**Computed band gaps of crystals of space group P4/mmm that contain oxygen**

The following table gives the band gaps for 6 crystals of space group P4/mmm that contain oxygen. These values come from PBE calculations carried out in PySCF. Structural relaxation had been carried out with r2SCAN before the present calculations. No calculation enters the mean atomic mass, which is fixed by the chemical formula.

<table>
<tr><th>crystal</th><th>mean atomic mass (u)</th><th>band gap (eV)</th></tr>
<tr><td>LaYSc2O6</td><td>41.4</td><td>2.5</td></tr>
<tr><td>Sr3ZrTi2O9</td><td>39.6</td><td>1.8</td></tr>
<tr><td>LaSc2BiO6</td><td>53.4</td><td>1.7</td></tr>
<tr><td>ZrTi2Pb3O9</td><td>63.5</td><td>1.5</td></tr>
<tr><td>HfSnSO2</td><td>72.3</td><td>0.7</td></tr>
<tr><td>Ba2SnPbO6</td><td>69.7</td><td>0.0</td></tr>
</table>

A larger band gap is, in most cases, accompanied by a lower mean atomic mass. LaYSc2O6 departs from this trend. Its band gap is larger than that of Sr3ZrTi2O9 (2.5 eV against 1.8 eV), yet its mean atomic mass is higher (41.4 u against 39.6 u). The largest band gap in the set belongs to LaYSc2O6, at 2.5 eV, while Ba2SnPbO6 has the smallest band gap, at 0.0 eV.